# Calculated formation energy, density and mean nearest-neighbour distance for crystals that contain tellurium

Below are formation energy, density and mean nearest-neighbour distance for 17 crystals that contain tellurium. They come from calculations with PBEsol, carried out in VASP.

```
crystal       structure  formation energy (eV/atom)  density (g/cm³)  mean nearest-neighbour distance (Å)
KTeCN              Pbcm                     -0.1366             3.22                               1.8253
GeSnTe2S2            C2                     -0.1507             4.62                               2.3902
AlNi2AgTe4        I-42m                     -0.1112             6.14                               2.5073
Mg3Zn3Te2Se4         Cm                     -0.8021             4.43                               2.5141
BaSnTeO2         P4/mmm                     -1.1493             6.28                               2.5191
AlCuTe2            P3m1                     -0.2145             5.30                               2.5505
WSnTe2S2           Imm2                     -0.2689             6.24                               2.5532
BeCd2Te2Se         P3m1                     -0.2970             5.56                               2.5715
ZnCd7Te4S4          R3m                     -0.4445             5.42                               2.5884
Mg4Te2SeS          P3m1                     -1.0317             3.37                               2.5981
Ge5TeSe2S2         R-3m                     -0.2051             5.56                               2.7505
Sc6FeTe2          P-62m                     -0.6735             5.13                               2.7911
CdHg5Te6           P31m                     -0.1742             7.53                               2.8189
Ge2Bi2Te4Se          Cm                     -0.1184             6.98                               2.8195
YAuTe2             P3m1                     -0.7280             7.17                               2.8530
Sn2Pb2TeSe3      P4/mmm                     -0.4134             7.32                               3.0594
Sn5Te4Se           R-3m                     -0.3201             6.53                               3.0960
```

In most pairs of crystals, the one with the larger mean nearest-neighbour distance also has the higher density. Compare Mg4Te2SeS and AlNi2AgTe4: mean nearest-neighbour distance 2.5981 Å and 2.5073 Å, density 3.37 g/cm³ and 6.14 g/cm³. Here the crystal with the larger mean nearest-neighbour distance has the lower density, against the trend. The mean nearest-neighbour distance hardly separates AlCuTe2 (2.5505 Å) from Mg4Te2SeS (2.5981 Å), while the density does: 5.30 g/cm³ compared with 3.37 g/cm³.